## Results for crystals that contain bismuth: formation energy, minimum optical phonon frequency, elastic constant C33 and elastic constant C12

We calculated formation energy, minimum optical phonon frequency, elastic constant C33 and elastic constant C12 for 9 crystals that contain bismuth. All values come from PBEsol calculations carried out in CP2K 2026.2.

```
crystal             formation energy (eV/atom)  min. optical phonon at Γ (cm⁻¹)  C33 (GPa)  C12 (GPa)
CsMo2BiO8 (P-3m1)                      -1.8989                            -36.1         29         25
Cs5Sr2Bi3 (I4/mmm)                     -0.5083                             20.4         21          9
K5Sr2Bi3 (I4/mmm)                      -0.5240                             27.9         23         10
HfAlTlBi2 (P-4m2)                       0.1522                             28.9         60         24
AlInBiP (R3m)                          -0.0681                             40.4         98         35
CdGeBiN (P3m1)                          0.3708                             46.6         84         37
Bi2SbTe3 (P-3m1)                       -0.0562                             56.6         48         45
InBiN2 (P4/mmm)                         0.5381                             72.9        255        101
NbSiBi (P4/nmm)                        -0.2436                             85.0        185         88
```

In elastic constant C12, the table spans from Cs5Sr2Bi3, at 9 GPa, up to InBiN2, at 101 GPa. In most pairs of crystals, the one with the higher elastic constant C12 also has the higher minimum optical phonon frequency. A departure from this pattern is seen for CsMo2BiO8 and K5Sr2Bi3. Their elastic constants C12 are 25 GPa and 10 GPa, so CsMo2BiO8 has the higher elastic constant C12, but the minimum optical phonon frequencies are -36.1 cm⁻¹ and 27.9 cm⁻¹, so the minimum optical phonon frequency of CsMo2BiO8 is lower. The phonon frequencies are tabulated below. Negative values in the table represent imaginary frequencies, so a structure that shows them is not stable as given.